The table lists work function and density of states near the Fermi level for 10 films with (010) faces, all calculated with optB88-vdW in SIESTA. The crystal structures were relaxed beforehand with another method, PBE.

```json
[
  {"crystal": "NiPdGe2(010)", "crystal structure": "Pmn2_1", "film": "11.2 Å", "work function (eV)": 4.6, "DOS within 0.2 eV of the Fermi level (states/eV per atom)": 0.5},
  {"crystal": "WMo(010)", "crystal structure": "Cmmm", "film": "4.5 Å", "work function (eV)": 4.4, "DOS within 0.2 eV of the Fermi level (states/eV per atom)": 0.9},
  {"crystal": "ZrTiSi4(010)", "crystal structure": "P2_1/m", "film": "7.3 Å", "work function (eV)": 4.3, "DOS within 0.2 eV of the Fermi level (states/eV per atom)": 0.4},
  {"crystal": "Al2Ni(010)", "crystal structure": "P2_1/m", "film": "7.0 Å", "work function (eV)": 4.1, "DOS within 0.2 eV of the Fermi level (states/eV per atom)": 0.5},
  {"crystal": "ZrNbZn2(010)", "crystal structure": "Amm2", "film": "6.3 Å", "work function (eV)": 3.2, "DOS within 0.2 eV of the Fermi level (states/eV per atom)": 1.1},
  {"crystal": "Ti6CN5(010)", "crystal structure": "C2/m", "film": "9.0 Å", "work function (eV)": 3.1, "DOS within 0.2 eV of the Fermi level (states/eV per atom)": 0.4},
  {"crystal": "HfTiVN3(010)", "crystal structure": "Imm2", "film": "4.4 Å", "work function (eV)": 2.9, "DOS within 0.2 eV of the Fermi level (states/eV per atom)": 0.5},
  {"crystal": "Ca2GeSn(010)", "crystal structure": "Amm2", "film": "9.4 Å", "work function (eV)": 2.8, "DOS within 0.2 eV of the Fermi level (states/eV per atom)": 0.6},
  {"crystal": "RbRu2Ge2(010)", "crystal structure": "Fddd", "film": "5.3 Å", "work function (eV)": 2.7, "DOS within 0.2 eV of the Fermi level (states/eV per atom)": 1.0},
  {"crystal": "Zr3CN2(010)", "crystal structure": "Immm", "film": "4.6 Å", "work function (eV)": 2.5, "DOS within 0.2 eV of the Fermi level (states/eV per atom)": 0.4}
]
```

At the top of the range, NiPdGe2(010) reaches a work function of 4.6 eV. At the bottom stands Zr3CN2(010) with 2.5 eV. No clear link between the density of states near the Fermi level and the work function can be seen here. The 3 crystals that contain nitrogen have a mean work function of 2.8 eV, the others one of 3.7 eV.